For 10 crystals that contain nitrogen, the densities of states near the Fermi level were computed with PBE. The program used was CP2K 2026.2. The table summarises the results. The crystal structures used here had previously been relaxed with PBEsol. We should point out that the mean atomic mass is simply obtained from the formula and was not calculated.

| crystal | structure | DOS within 0.2 eV of the Fermi level (states/eV per atom) | mean atomic mass (u) |
|---|---|---|---|
| Ru4N | Pm-3m | 1.1 | 83.66 |
| Ti2Mo2CN | Cmmm | 0.7 | 52.28 |
| Mn3GaN | Pm-3m | 0.7 | 49.71 |
| Ti3V2CN4 | R3m | 0.5 | 31.35 |
| Nb3RuN4 | P3m1 | 0.4 | 54.48 |
| ZrTaN2 | P-3m1 | 0.4 | 75.05 |
| Hf2TiN3 | P-3m1 | 0.3 | 74.48 |
| Zn4OsN4 | P-43m | 0.3 | 56.42 |
| AlInSbN | P3m1 | 0.2 | 69.39 |
| In3PN2 | P3m1 | 0.1 | 67.24 |

Of the crystals in the table, Ru4N has the highest density of states near the Fermi level, 1.1 states/eV per atom, and In3PN2 has the lowest, 0.1 states/eV per atom. The mean atomic mass does not follow the density of states near the Fermi level in any clear way here.